Calculated Poisson's ratio, transverse speed of sound and Young's modulus across crystals that contain nickel

In what follows, 10 crystals that contain nickel are compared by their Poisson's ratio, transverse speed of sound and Young's modulus, all calculated with MACE-MPA-0 in MACE 0.3.16.

| crystal | structure | Poisson's ratio | transverse speed of sound (km/s) | Young's modulus (GPa) |
|---|---|---|---|---|
| NiPtRu2 | Pmmm | 0.30 | 2.98 | 319.6 |
| Ta2Al3Ni | R-3m | 0.25 | 3.47 | 282.8 |
| Co4Ni3 | I4/mmm | 0.28 | 3.48 | 277.9 |
| Al6NiPt2Ru3 | Cmmm | 0.30 | 3.21 | 247.9 |
| V2FeCoNi6Pd6 | I-42m | 0.31 | 2.95 | 219.5 |
| Ni3Pd2 | C2/m | 0.34 | 2.50 | 169.0 |
| Al8Co2NiPt | P422 | 0.31 | 3.01 | 132.8 |
| AlNi2Si | P4/mmm | 0.39 | 2.66 | 122.4 |
| CaMg2Ni3H9 | P-3m1 | 0.31 | 3.31 | 109.4 |
| TiNiS2 | Imm2 | 0.33 | 2.77 | 97.2 |

As a rule, the Poisson's ratio tends to be lower where the Young's modulus is higher. Against this tendency, Ni3Pd2 has a higher Young's modulus than CaMg2Ni3H9 (169.0 GPa against 109.4 GPa) but a higher Poisson's ratio (0.34 against 0.31).